We calculated the density of states near the Fermi level and mean nearest-neighbour distance of 8 films with (001) faces. The method was PBE, and the program was GPAW.

\begin{tabular}{lrrrr}
\hline
crystal & crystal structure & film & DOS within 0.2 eV of the Fermi level (states/eV per atom) & mean nearest-neighbour distance (Å) \\
\hline
Pd(001) & fcc & 5.9 Å & 2.4 & 2.7654 \\
Zr2AlNi(001) & – & 8 Å, Al at the surface & 1.0 & 2.6287 \\
W(001) & bcc & 19.1 Å & 0.7 & 2.7177 \\
TaWMoSi6(001) & – & 10 Å, Ta at the surface & 0.5 & 2.5977 \\
WSi2(001) & I4/mmm & 15.6 Å & 0.4 & 2.5855 \\
ZrC(001) & rock salt & 4.7 Å & 0.1 & 2.2042 \\
Ti3Al2Ga(001) & – & 14 Å, Al at the surface & 1.1 & 2.7828 \\
HfNi(001) & – & 10 Å, Hf at the surface & 0.8 & 2.5916 \\
\hline
\end{tabular}

The table shows a trend. When the mean nearest-neighbour distance is larger, the density of states near the Fermi level is mostly higher too. Compare W(001) and Zr2AlNi(001): mean nearest-neighbour distance 2.7177 Å and 2.6287 Å, density of states near the Fermi level 0.7 states/eV per atom and 1.0 states/eV per atom. Here the crystal with the larger mean nearest-neighbour distance has the lower density of states near the Fermi level, against the trend. The mean nearest-neighbour distance ranges from 2.2042 Å for ZrC(001) to 2.7828 Å for Ti3Al2Ga(001).